For this table we calculated the density of states near the Fermi level, density, maximum zone-centre phonon frequency without LO shift and lattice parameter a of 8 crystals of the CdI2 type, using r2SCAN as implemented in VASP.

```
crystal	DOS within 0.2 eV of the Fermi level (states/eV per atom)	density (g/cm³)	max. phonon at Γ, no LO shift (cm⁻¹)	a (Å)
SrSi2	0.172	3.38	417	3.97
Co2Rh	1.046	10.09	266	2.60
Al2Cd	0.319	5.08	281	2.92
Al2Ni	0.394	4.65	371	2.77
BaGe2	0.099	5.61	212	4.24
Ag2O	0.589	9.01	327	3.18
Co2Ag	0.576	9.55	260	2.64
Ta2C	0.227	14.95	650	3.11
```

Looking at density of states near the Fermi level and lattice parameter a side by side, most crystals with a higher density of states near the Fermi level show a smaller lattice parameter a. The trend does not hold for Ag2O and Al2Cd. Ag2O has a higher density of states near the Fermi level than Al2Cd (0.589 states/eV per atom and 0.319 states/eV per atom). Its lattice parameter a of 3.18 Å is still larger than the 2.92 Å of Al2Cd. At the upper end of the lattice parameter a range is BaGe2, with 4.24 Å. At the lower end is Co2Rh, with 2.60 Å.